### Minimum optical phonon frequency, Young's modulus and Poisson's ratio of crystals that contain phosphorus

The table lists the minimum optical phonon frequency, Young's modulus and Poisson's ratio of 6 crystals that contain phosphorus. All values were calculated with BLYP in SIESTA 5.4.2.

```
crystal  structure  min. optical phonon at Γ (cm⁻¹)  Young's modulus (GPa)  Poisson's ratio
B3PN2         Imm2                           384.94                 527.26            0.126
AlB2PN2       P3m1                           171.28                 257.81            0.261
CaZrP2        R-3m                           120.74                 124.98            0.221
Al4AsP3        R3m                            76.38                 115.14            0.226
Sc2PI3      P4/mmm                          -135.10                  61.85            0.256
Li4CdP2       R-3m                            58.16                  45.27            0.251
```

Of all entries, the minimum optical phonon frequency of B3PN2 is highest (384.94 cm⁻¹). That of Sc2PI3 is lowest (-135.10 cm⁻¹). On the whole, the minimum optical phonon frequency is higher in crystals whose Young's modulus is higher. The trend is not without exceptions. One exception is Sc2PI3 compared with Li4CdP2: Sc2PI3 has the higher Young's modulus of the two (61.85 GPa against 45.27 GPa), yet its minimum optical phonon frequency is lower (-135.10 cm⁻¹ against 58.16 cm⁻¹). A negative frequency in this table is to be read as an imaginary one. Its presence shows that the structure is not stable in this form.